Calculated electron affinity, mean nearest-neighbour distance and ionisation energy for films with (110) faces that contain nitrogen

Calculated electron affinity, mean nearest-neighbour distance and ionisation energy for 10 films with (110) faces that contain nitrogen are tabulated here. Method: PBE, program: Quantum ESPRESSO.

```
crystal         crystal structure    film  electron affinity (eV)  mean nearest-neighbour distance (Å)  ionisation energy (eV)
Ti2N2O(110)                Cmc2_1   5.2 Å                    2.67                                1.813                   4.879
AlN(110)              zinc blende   6.2 Å                    3.27                                1.834                   5.720
Ca3BN3(110)                P4/mmm  12.6 Å                    2.02                                1.895                   2.765
BaLi4N2(110)             I4_1/amd   4.1 Å                    2.04                                1.977                   2.170
NbN(110)                   I4_1md   5.1 Å                    2.87                                2.122                   3.028
InN(110)              zinc blende   8.9 Å                    4.74                                2.136                   5.160
ScInN2(110)                P4/mmm   9.2 Å                    3.84                                2.231                   3.856
YSc2In2N5(110)               I4mm   7.0 Å                    3.46                                2.248                   3.838
YScInN3(110)                 I4mm   7.1 Å                    2.96                                2.254                   3.717
YScN2(110)                 P4/mmm  11.8 Å                    3.11                                2.279                   3.211
```

Crystals with a higher ionisation energy mostly have a larger electron affinity. Ti2N2O(110) and YScN2(110) run against this: Ti2N2O(110) has the higher ionisation energy (4.879 eV against 3.211 eV), yet its electron affinity is smaller, 2.67 eV against 3.11 eV.